Below you will find 11 aluminium-doped crystals that contain phosphorus. Their change in volume per atom, substitution energy and distance to the site's neighbours were calculated with PET-OMat-S, and UPET 0.3.1 was the program used.

| crystal | crystal structure | defect | change in volume (%) | substitution energy (eV) | mean distance to neighbours (Å) |
|---|---|---|---|---|---|
| La3BePS4 | P-43m | Al-doped, cell of 36 atoms | 1.4 | 0.257 | 2.2246 |
| InBP2 | R3m | Al-doped, cell of 28 atoms | −1.8 | −1.451 | 2.3258 |
| GaP | I-4m2 | Al-doped, +2.4% biaxial strain in the (001) plane, cell of 32 atoms | 0.0 | −0.410 | 2.3883 |
| Ga5InP6 | P3m1 | Al-doped, cell of 36 atoms | 0.0 | −0.429 | 2.3899 |
| Ga4In3P7 | Cm | Al-doped, cell of 28 atoms | −1.7 | −0.841 | 2.3944 |
| Ga5As3P2 | R3m | Al-doped, cell of 30 atoms | −0.1 | −0.384 | 2.4345 |
| CdGeP2 | R3m | Al-doped, cell of 28 atoms | −0.8 | −1.005 | 2.4548 |
| Cd2Sn2AsP3 | C2 | Al-doped, cell of 32 atoms | −1.1 | −0.446 | 2.4664 |
| Ga4In2As5P | Pmm2 | Al-doped, cell of 24 atoms | −0.1 | −0.337 | 2.4680 |
| SnP | rock salt | Al-doped, cell of 32 atoms | −1.6 | −0.407 | 2.6401 |
| InPt5P | P4/mmm | Al-doped, cell of 28 atoms | −1.3 | −1.101 | 2.8135 |

- The largest change in volume per atom belongs to Al-doped La3BePS4, at 1.4 %. At the other end sits Al-doped InBP2, whose change in volume per atom of −1.8 % is the smallest in the table.
- As a general pattern, the change in volume per atom tends to be larger where the substitution energy is higher. Some crystals may not follow it.
- Looking closely, Al-doped SnP and Al-doped CdGeP2 do not fit the pattern. The substitution energy is −0.407 eV for Al-doped SnP and −1.005 eV for Al-doped CdGeP2, while the change in volume per atom is −1.6 % for Al-doped SnP and −0.8 % for Al-doped CdGeP2, so the change in volume per atom of Al-doped SnP is smaller.

A note on the defects: they are neutral, and their energies are for atoms exchanged with the pure elements.